**Computed Poisson's ratio and minimum optical phonon frequency of crystals of three elements**

We report the Poisson's ratio and minimum optical phonon frequency of 10 crystals of three elements. Each value was calculated with Stillinger-Weber, as implemented in LAMMPS.

\begin{tabular}{lrrr}
\hline
crystal & structure & Poisson's ratio & min. optical phonon at Γ (cm⁻¹) \\
\hline
Hg5Te4Se & I-4m2 & 0.35 & 29.9 \\
Zn3HgTe4 & P3m1 & 0.33 & 31.6 \\
Hg3Se2S & I-4m2 & 0.34 & 54.6 \\
Zn4CdS5 & I-4m2 & 0.34 & 56.0 \\
HgCdSe2 & R3m & 0.30 & 58.8 \\
Cd3SeS2 & P3m1 & 0.23 & 70.3 \\
Cd2TeS & P3m1 & 0.27 & 72.1 \\
ZnCdSe2 & P3m1 & 0.29 & 73.7 \\
ZnCd3S4 & P-43m & 0.25 & 130.3 \\
Zn2SeS & P-4m2 & 0.32 & 138.7 \\
\hline
\end{tabular}

The highest Poisson's ratio in the set belongs to Hg5Te4Se, at 0.35, while Cd3SeS2 has the lowest Poisson's ratio, at 0.23. Crystals with a higher minimum optical phonon frequency tend to have a lower Poisson's ratio. The trend does not hold for Zn2SeS and Cd3SeS2. Although the minimum optical phonon frequency of Zn2SeS is higher (138.7 cm⁻¹ compared with 70.3 cm⁻¹), its Poisson's ratio is higher, at 0.32 against 0.23.